Maximum atomic spin moment and gap between filled and empty levels of fluorine interstitials

The table below lists maximum atomic spin moment and gap between filled and empty levels for 7 fluorine interstitials, calculated with r2SCAN in the unnamed plane-wave code. The crystal structures had been relaxed beforehand with a different method, PBE.

| crystal | crystal structure | defect | max. spin moment of an atom (μB) | gap between filled and empty levels (eV) |
|---|---|---|---|---|
| TiSn3O8 | C222 | F interstitial, cell of 37 atoms | 0.66 | 1.417 |
| GeO2 | P4_2/mnm | F interstitial, cell of 25 atoms | 0.62 | 1.868 |
| ZrZnF6 | Fm-3m | F interstitial, cell of 33 atoms | 0.51 | 0.951 |
| Si2GeO6 | C2 | F interstitial, cell of 37 atoms | 0.50 | 0.883 |
| MgZn3O4 | Pm-3m | F interstitial, cell of 33 atoms | 0.48 | 1.317 |
| Ca3PbF8 | P4/mmm | F interstitial, cell of 25 atoms | 0.19 | 0.410 |
| RbNaH2O2 | Pm | F interstitial, +1% biaxial strain in the (001) plane, cell of 37 atoms | 0.06 | 0.000 |

As a tendency, the crystals whose gap between filled and empty levels is larger also show a larger maximum atomic spin moment. Compared with the F interstitial in TiSn3O8, the F interstitial in GeO2 has a larger gap between filled and empty levels, 1.868 eV against 1.417 eV. Its maximum atomic spin moment, however, is smaller: 0.62 μB against 0.66 μB. Among these crystals the gap between filled and empty levels is largest for the F interstitial in GeO2 (1.868 eV) and smallest for the F interstitial in RbNaH2O2 (0.000 eV).